## A survey of Fermi velocity and density of states near the Fermi level in elemental crystals

The table below lists the calculated Fermi velocity and density of states near the Fermi level of 10 elemental crystals, obtained with PBE in Quantum ESPRESSO 7.5.

<table>
<tr><th>crystal</th><th>mean Fermi velocity (×10⁵ m/s)</th><th>DOS within 0.2 eV of the Fermi level (states/eV per atom)</th></tr>
<tr><td>Cu (hcp)</td><td>9.54</td><td>0.333</td></tr>
<tr><td>Ag (I4/mmm)</td><td>13.90</td><td>0.281</td></tr>
<tr><td>Mg (R-3m)</td><td>10.22</td><td>0.398</td></tr>
<tr><td>Zr (bcc)</td><td>4.06</td><td>1.845</td></tr>
<tr><td>Mn (hcp)</td><td>3.08</td><td>1.428</td></tr>
<tr><td>La (I4/mmm)</td><td>3.60</td><td>2.175</td></tr>
<tr><td>Sc (hcp)</td><td>2.31</td><td>2.008</td></tr>
<tr><td>Li (hcp)</td><td>7.67</td><td>0.492</td></tr>
<tr><td>Pb (hcp)</td><td>11.16</td><td>0.568</td></tr>
<tr><td>Co (P6_3/mmc)</td><td>3.21</td><td>0.920</td></tr>
</table>

The density of states near the Fermi level and the Fermi velocity tend to run counter to each other, with a higher density of states near the Fermi level generally accompanied by a lower Fermi velocity. Not every crystal follows this pattern. Compare Zr and Co, whose density of states near the Fermi level values are 1.845 states/eV per atom and 0.920 states/eV per atom, respectively. Although the density of states near the Fermi level of Zr is higher, its Fermi velocity (4.06 ×10⁵ m/s) is higher than that of Co (3.21 ×10⁵ m/s). The density of states near the Fermi level spans from 0.281 states/eV per atom for Ag up to 2.175 states/eV per atom for La.